This table holds calculated volume per atom and density for 9 crystals of space group Pmc2_1. The method was SevenNet-l3i5, and the program was SevenNet 0.13.0. The mean atomic masses are fixed by the formulas and were not calculated.

```
crystal     volume per atom (Å³)  density (g/cm³)  mean atomic mass (u)
InCuSnO4                   13.13             6.52                    52
HfTiSi2                    16.20             7.24                    71
CoNi3Si4                   12.12             5.95                    43
InAgSnO4                   13.82             6.96                    58
NbIr2MoSi2                 14.81            11.76                   105
InAuSnO4                   13.95             8.41                    71
ZrHfSi2                    17.51             7.73                    81
ZnSnN2                     13.93             6.32                    53
B2PN                        8.37             3.30                    17
```

NbIr2MoSi2 has the highest density in the table, 11.76 g/cm³. The lowest belongs to B2PN, with 3.30 g/cm³. Crystals with a higher density mostly have a higher mean atomic mass as well. An exception is InCuSnO4. Its density, 6.52 g/cm³, is higher than that of ZnSnN2, 6.32 g/cm³, but its mean atomic mass, 52 u, is lower than the 53 u of ZnSnN2. The volume per atom of ZnSnN2, 13.93 Å³, exceeds that of InCuSnO4, 13.13 Å³, enough to make ZnSnN2 the less dense of the two although its atoms are heavier. In the series InCuSnO4 6.52 g/cm³, InAgSnO4 6.96 g/cm³, InAuSnO4 8.41 g/cm³, one element moves down its group and the density rises each time.